### Calculated elastic constant C11, shear modulus and mean nearest-neighbour distance for crystals that contain manganese

The table below lists the elastic constant C11, shear modulus and mean nearest-neighbour distance of 11 crystals that contain manganese, all calculated with MACE-MPA-0 in MACE 0.3.16.

```
crystal     structure  C11 (GPa)  shear modulus (GPa)  mean nearest-neighbour distance (Å)
TaMn2B6        P6/mmm     594.41                  171                                 1.92
Mn2FeSnC       P4/mmm     259.36                   76                                 2.12
MnFeSi       P6_3/mmc     289.27                   66                                 2.36
Mn2Si5         P4/mmm     229.29                   77                                 2.36
Mn3Cu3SbP2        P-6     112.86                   27                                 2.43
Mn2GaCdNi4       R-3m     247.01                   40                                 2.49
MnFeGe4          I422     169.96                   48                                 2.57
MnCoRhGe        F-43m     235.37                   53                                 2.57
MnInCu2       Heusler     127.84                   37                                 2.70
MnAlAgPt        F-43m     153.00                   26                                 2.71
La2MnAl8       P4/mmm     144.30                   56                                 2.86
```

TaMn2B6 has the highest shear modulus in the table at 171 GPa, and MnAlAgPt the lowest at 26 GPa. On the whole, shear modulus goes up with elastic constant C11: where the elastic constant C11 is higher, the shear modulus tends to be higher too. Mn2GaCdNi4 and La2MnAl8 go against this. Mn2GaCdNi4 has the higher elastic constant C11 of the two (247.01 GPa against 144.30 GPa), yet its shear modulus is lower: 40 GPa against 56 GPa.